Volume per atom and density of states near the Fermi level of crystals that contain aluminium from calculation

Using VASP with PBE, we calculated the volume per atom and density of states near the Fermi level of 14 crystals that contain aluminium, and the results are collected in the table.

| crystal | volume per atom (Å³) | DOS within 0.2 eV of the Fermi level (states/eV per atom) |
|---|---|---|
| Al2Ga3As4N (R3m) | 21.29 | 0.07 |
| Al3BAs2N2 (Pmm2) | 14.43 | 0.09 |
| HfCr2AlN4 (P2/m) | 9.61 | 0.17 |
| Sc2AlP3 (P-6m2) | 18.37 | 0.18 |
| TaAlSiC (R3m) | 13.32 | 0.27 |
| Al3CuAg3Pt (P4mm) | 15.88 | 0.28 |
| Al3NiPtRu (P4mm) | 13.45 | 0.29 |
| Al3CuPtIr (P4mm) | 13.95 | 0.34 |
| Ca3Hf3Al2C2 (P-4m2) | 20.55 | 0.34 |
| Al3Ni (Imm2) | 14.67 | 0.39 |
| AlSn (WC type) | 25.39 | 0.41 |
| NbAl (Cmmm) | 16.82 | 0.48 |
| AlWMo (Imm2) | 15.73 | 0.64 |
| Al2Cu3Rh3 (R-3m) | 13.64 | 0.73 |

Al2Cu3Rh3 has the highest density of states near the Fermi level in the table, at 0.73 states/eV per atom, and Al2Ga3As4N the lowest, at 0.07 states/eV per atom. Comparing volume per atom with density of states near the Fermi level across the entries reveals no clear pattern. Mean density of states near the Fermi level: 0.11 states/eV per atom for the 3 crystals that contain nitrogen, 0.40 states/eV per atom for the others. Al3BAs2N2 and Al3Ni have nearly the same volume per atom (14.43 Å³ and 14.67 Å³) but clearly different density of states near the Fermi level: 0.09 states/eV per atom against 0.39 states/eV per atom.